# Densities across crystals of space group P4/nmm, computed values

This report covers 12 crystals of space group P4/nmm. Their densities were obtained from PBE calculations carried out with VASP 6.6.1. We list the mean atomic mass as well, but it is fixed by the formula and not computed in these runs.

\begin{tabular}{lrr}
\hline
crystal & mean atomic mass (u) & density (g/cm³) \\
\hline
NbSb & 107.33 & 8.52 \\
GaSb & 95.74 & 6.17 \\
MgCd2Se & 82.02 & 5.84 \\
La2SiF & 81.23 & 4.29 \\
YBe & 48.96 & 4.14 \\
Ba & 137.33 & 3.56 \\
SrAlO & 43.53 & 3.45 \\
CdS & 72.23 & 3.26 \\
CsGaCl & 79.36 & 3.05 \\
ScSi5 & 30.90 & 2.87 \\
AlO & 21.49 & 2.75 \\
MgSiN & 22.13 & 2.49 \\
\hline
\end{tabular}

The highest density belongs to NbSb (8.52 g/cm³), the lowest density to MgSiN (2.49 g/cm³). The density and the mean atomic mass broadly move together here. Where the density is higher, the mean atomic mass is mostly higher too. Compare MgCd2Se with Ba. Although MgCd2Se has a higher density (5.84 g/cm³ versus 3.56 g/cm³), its mean atomic mass is lower (82.02 u versus 137.33 u). Although the atoms of Ba are heavier, Ba is the less dense of the two because they take up more room: 64.13 Å³ per atom against 23.33 Å³ for MgCd2Se.